### Calculated density and volume per atom for crystals of four elements

For this part of the report we calculated the density and volume per atom of 8 crystals of four elements using LDA in SIESTA, and the results are collected in the table. The mean atomic mass column is simply worked out from each formula.

```
crystal	density (g/cm³)	mean atomic mass (u)	volume per atom (Å³)
Ti2VMoSi8 (C222)	4.95	38.9	13.06
CoNiSiGe (P4mm)	7.83	54.6	11.58
Mg2GaAuS4 (I-42m)	4.31	55.4	21.36
GaInCu2Se4 (I-4)	5.80	78.4	22.45
TaNb3As2P2 (Pmm2)	8.63	83.9	16.15
Zn2Cd2TeSe3 (R3m)	5.66	90.0	26.40
MgAg2SiTe4 (I-4)	5.47	97.3	29.55
In4GeBi2Te (I-42m)	6.53	134.7	34.23
```

The largest volume per atom we found belongs to In4GeBi2Te, at 34.23 Å³. The smallest belongs to CoNiSiGe, at 11.58 Å³. When we compare the volume per atom with the mean atomic mass, we see that a larger volume per atom usually comes with a higher mean atomic mass. One case that goes against this is Ti2VMoSi8 compared with CoNiSiGe. With a volume per atom of 13.06 Å³ against 11.58 Å³, Ti2VMoSi8 has the larger volume per atom, but its mean atomic mass of 38.9 u is lower than the 54.6 u of CoNiSiGe. We split the table into the 3 crystals that contain tellurium and the others. The mean volume per atom is 30.06 Å³ for the first group and 16.92 Å³ for the second. One limitation is that calculations like this say nothing about whether each crystal can be made. Some are so far only on paper.